For 9 magnesium-doped crystals, the table gives the change in volume per atom and distance to the site's neighbours. These are calculated values, obtained with PET-OMat-S+D3(BJ) in UPET.

| crystal | crystal structure | defect | change in volume (%) | mean distance to neighbours (Å) |
|---|---|---|---|---|
| YAlN2 | R-3m | Mg-doped, cell of 28 atoms | -2.294 | 2.28 |
| Al2GaInO6 | R3 | Mg-doped, cell of 40 atoms | -0.954 | 2.13 |
| ScAlN2 | Cm | Mg-doped, cell of 24 atoms | -0.798 | 2.06 |
| ZnTe | wurtzite | Mg-doped, +0.8% biaxial strain in the (0001) plane, cell of 36 atoms | 0.402 | 2.77 |
| AlGaO3 | R3c | Mg-doped, cell of 40 atoms | 0.513 | 2.08 |
| Al4Ga2As3P3 | P3m1 | Mg-doped, cell of 48 atoms | 0.720 | 2.47 |
| ZnSe | wurtzite | Mg-doped, cell of 36 atoms | 0.786 | 2.53 |
| La2AgIrSb2 | R3m | Mg-doped, cell of 24 atoms | 0.865 | 3.04 |
| LiAlO2 | P4_12_12 | Mg-doped, cell of 32 atoms | 2.278 | 1.99 |

The distance to the site's neighbours spans a range from 1.99 Å for Mg-doped LiAlO2 up to 3.04 Å for Mg-doped La2AgIrSb2, which mark the smallest and largest values in the set. Within this table, the change in volume per atom and the distance to the site's neighbours look unrelated. A mean distance to the site's neighbours of 2.17 Å is found for the 6 crystals that contain aluminium, against 2.78 Å for the remaining ones.